# Density and density of states near the Fermi level for a set of crystals that contain strontium

Here we collect calculated density and density of states near the Fermi level for 13 crystals that contain strontium. The calculations used PBE+D3(BJ) and were run in CP2K.

```
crystal              density (g/cm³)  DOS within 0.2 eV of the Fermi level (states/eV per atom)
SrZn2Sb2 (P-3m1)               5.723                                                       0.04
Sr2Al5Ga3 (P2)                 4.060                                                       0.23
SrAl4 (I4/mmm)                 3.010                                                       0.23
Ba3Sr2Bi3 (P-4m2)              6.095                                                       0.59
SrGeAs2 (P3m1)                 4.092                                                       0.65
Sr2CuBr2O2 (I4/mmm)            5.246                                                       0.13
SrAu2 (P6/mmm)                10.702                                                       0.32
SrCuO2 (Cmcm)                  5.219                                                       0.17
SrSi (Cmcm)                    3.614                                                       0.35
Sr2ZnBi2 (Ibam)                6.547                                                       0.10
SrSnTe3 (P6_3/mmc)             5.809                                                       0.71
SrSnSe3 (P6_3/mmc)             5.237                                                       0.50
Sr2Ag2PbAs (P-6m2)             6.769                                                       0.45
```

The density of states near the Fermi level and the density do not appear to be related in any clear way for these crystals.